## Computed maximum gap near the Fermi level and substitution energy across point defects in crystals that contain phosphorus

Here we present maximum gap near the Fermi level and substitution energy for 6 point defects in crystals that contain phosphorus, all calculated with PBE+D3 in CP2K.

| crystal | crystal structure | defect | max. gap near the Fermi level (eV) | substitution energy (eV) |
|---|---|---|---|---|
| Al2AsP | R3m | Sn-doped, cell of 28 atoms | 1.427 | 2.0 |
| Al4AsP3 | Amm2 | C-doped, −1.2% biaxial strain in the (001) plane, cell of 32 atoms | 1.383 | 1.8 |
| Al7As6P | Imm2 | Cd-doped, cell of 28 atoms | 1.441 | 1.5 |
| Al2GaAsP2 | P3m1 | Zn-doped, cell of 24 atoms | 1.243 | 1.1 |
| Cd2PCl | R3m | S-doped, +2.4% biaxial strain in the (0001) plane, cell of 28 atoms | 0.514 | 0.1 |
| GaIn2P3 | P3m1 | Mg-doped, cell of 24 atoms | 0.526 | 0.0 |

- As a general tendency, the substitution energy is higher in crystals whose maximum gap near the Fermi level is larger.
- An exception appears for Cd-doped Al7As6P and Sn-doped Al2AsP, where Cd-doped Al7As6P has the larger maximum gap near the Fermi level (1.441 eV against 1.427 eV) but a lower substitution energy (1.5 eV against 2.0 eV).
- Cd-doped Al7As6P shows the largest maximum gap near the Fermi level in the table, at 1.441 eV, while S-doped Cd2PCl shows the smallest, at 0.514 eV.

The defects are neutral, and their energies refer to atoms exchanged with the pure elements.